I ran r2SCAN calculations in the unnamed plane-wave code for 10 crystals of space group P31m that contain nitrogen, and the table gives the lattice parameter a and elastic constant C33 that came out of them.

| crystal | a (Å) | C33 (GPa) |
|---|---|---|
| In5BN6 | 5.861 | 285.9 |
| In6AsN5 | 6.349 | 206.4 |
| GaIn5N6 | 6.038 | 250.4 |
| ScAl2In3N6 | 5.869 | 279.9 |
| Al5GaN6 | 5.401 | 394.9 |
| ScIn5N6 | 6.131 | 212.4 |
| Al6AsN5 | 5.637 | 343.1 |
| Al3Ga2InN6 | 5.545 | 375.7 |
| AlIn5N6 | 6.008 | 257.0 |
| Sc6AsN5 | 6.364 | 126.2 |

Of all the crystals here, Al5GaN6 has the highest elastic constant C33 (394.9 GPa), while Sc6AsN5 has the lowest (126.2 GPa). If I rank the crystals by lattice parameter a and then by elastic constant C33, the second list is the first one turned around.